Computed effective hole mass and minimum direct gap for crystals of three elements

We calculated the effective hole mass and minimum direct gap of 9 crystals of three elements with GFN1-xTB, running the calculations in tblite. The table gathers the results. The geometry of each crystal comes from an earlier relaxation with PBE, a separate method.

| crystal | structure | hole mass (mₑ) | minimum direct gap (eV) |
|---|---|---|---|
| Zr3PtS8 | R-3m | 1.267 | 0.72 |
| ZrSi4C5 | R3m | 1.292 | 1.24 |
| Si6SnC7 | I-4m2 | 1.008 | 2.01 |
| Si7PbC8 | P3m1 | 1.560 | 2.30 |
| Si6PbC7 | R3m | 1.562 | 2.42 |
| Si7SnC8 | Cm | 1.264 | 2.48 |
| Si7SnC8 | P3m1 | 1.731 | 2.48 |
| Si5SnC6 | P3m1 | 1.555 | 2.73 |
| Si7GeC8 | P3m1 | 0.956 | 2.87 |

Plotting minimum direct gap against effective hole mass for these crystals would give no clear trend. Compare Zr3PtS8 and Si7SnC8 (Cm). Their effective hole mass is almost identical (1.267 mₑ and 1.264 mₑ), while their minimum direct gap differs clearly (0.72 eV and 2.48 eV).